# A table of minimum direct gap, ionisation energy and electron affinity for films that contain zinc

The minimum direct gap, ionisation energy and electron affinity in this table came from PBE+D3 calculations run in SIESTA 5.4.2, one for each of the 10 films that contain zinc. The structures we used had already been relaxed with PBE, a different method from the one used here.

| crystal | crystal structure | film | minimum direct gap (eV) | ionisation energy (eV) | electron affinity (eV) |
|---|---|---|---|---|---|
| Zn4CdSe4S(100) | Imm2 | 8.2 Å | 2.05 | 5.89 | 3.847 |
| InGaZnO4(11-20) | R3m | 5.0 Å | 1.19 | 5.80 | 4.675 |
| ZnGeP2(110) | I-42d | 3.9 Å | 1.36 | 5.68 | 4.340 |
| ZnCdHgS3(010) | Cm | 6.1 Å | 1.83 | 5.66 | 3.838 |
| Zn2Cd3TeSe4(010) | Cm | 6.5 Å | 1.77 | 5.49 | 3.721 |
| MgZnO2(11-20) | P3m1 | 8.2 Å | 2.17 | 5.46 | 3.285 |
| Zn2TeS(11-20) | R3m | 8.2 Å | 2.13 | 5.42 | 3.291 |
| ZnHgTeS(11-20) | R3m | 6.5 Å | 1.44 | 5.34 | 3.896 |
| ZnGeN2(100) | Pna2_1 | 8.3 Å | 1.25 | 5.28 | 4.111 |
| ZnCd2Te3(100) | I-4m2 | 6.9 Å | 1.64 | 5.21 | 3.572 |

There was a rough trend the other way round: a larger minimum direct gap tended to come with a smaller electron affinity. One exception was Zn4CdSe4S(100) against ZnCd2Te3(100). Zn4CdSe4S(100) had the larger minimum direct gap (2.05 eV against 1.64 eV), yet its electron affinity was larger, 3.847 eV against 3.572 eV.